## Calculated Poisson's ratio, mean nearest-neighbour distance and Young's modulus across crystals of space group P3m1

Using MACE 0.3.16 with MACE-MPA-0+D3(BJ), we calculated the Poisson's ratio, mean nearest-neighbour distance and Young's modulus of 11 crystals of space group P3m1, and the results are collected in the table.

```
crystal	Poisson's ratio	mean nearest-neighbour distance (Å)	Young's modulus (GPa)
TiPtS4	0.285	2.40	70.7
Ge2SeS3	0.296	2.44	58.2
Hf2SeS3	0.242	2.55	62.1
Al2CS	0.286	2.02	140.7
SnSeS	0.249	2.63	48.7
GaInP2	0.308	2.41	85.7
ZnHgSe2	0.373	2.54	40.4
Ga3In5Te8	0.238	2.71	33.2
GeSeS	0.311	2.47	49.4
SiSeS	0.303	2.36	56.6
Sn4Se3S5	0.240	2.61	53.3
```

Among all entries, Al2CS shows the highest Young's modulus (140.7 GPa) and Ga3In5Te8 the lowest (33.2 GPa). Crystals with a larger mean nearest-neighbour distance mostly have a lower Young's modulus, though there are exceptions. For Hf2SeS3 (mean nearest-neighbour distance 2.55 Å, Young's modulus 62.1 GPa) and GeSeS (mean nearest-neighbour distance 2.47 Å, Young's modulus 49.4 GPa), the tendency fails: the larger mean nearest-neighbour distance belongs to Hf2SeS3, yet its Young's modulus is higher. Splitting the table, the 7 crystals that contain selenium average 52.7 GPa in Young's modulus, while the others average 82.6 GPa. For SiSeS 56.6 GPa, GeSeS 49.4 GPa, SnSeS 48.7 GPa, where one element moves down its group, the Young's modulus goes down at every step.